This table summarizes lattice parameter a and band gap of 8 crystals of space group P-43m that contain germanium, as computed at the revTPSS level with VASP. The formula alone determines the mean atomic mass listed in the table.

\begin{tabular}{lrrr}
\hline
crystal & a (Å) & band gap (eV) & mean atomic mass (u) \\
\hline
Hf3GeO8 & 5.0271 & 4.44 & 61.34 \\
Si5Ge3 & 5.5313 & 0.44 & 44.79 \\
Nb4Co4Si3Ge & 5.5910 & 0.92 & 63.69 \\
Si3Ge5 & 5.5979 & 0.39 & 55.93 \\
TiSi3Ge4 & 5.6523 & 0.36 & 52.83 \\
TaSi3Ge4 & 5.6626 & 0.00 & 69.47 \\
Si3Ge4Sn & 5.7027 & 0.24 & 61.69 \\
Ge5Sn3 & 6.0353 & 0.00 & 89.91 \\
\hline
\end{tabular}

The data show a tendency for band gap to be smaller where lattice parameter a is larger. Compared with Si5Ge3, Nb4Co4Si3Ge has a larger lattice parameter a (5.5910 Å versus 5.5313 Å) and yet a larger band gap (0.92 eV versus 0.44 eV). Lattice parameters a range from 5.0271 Å for Hf3GeO8 to 6.0353 Å for Ge5Sn3.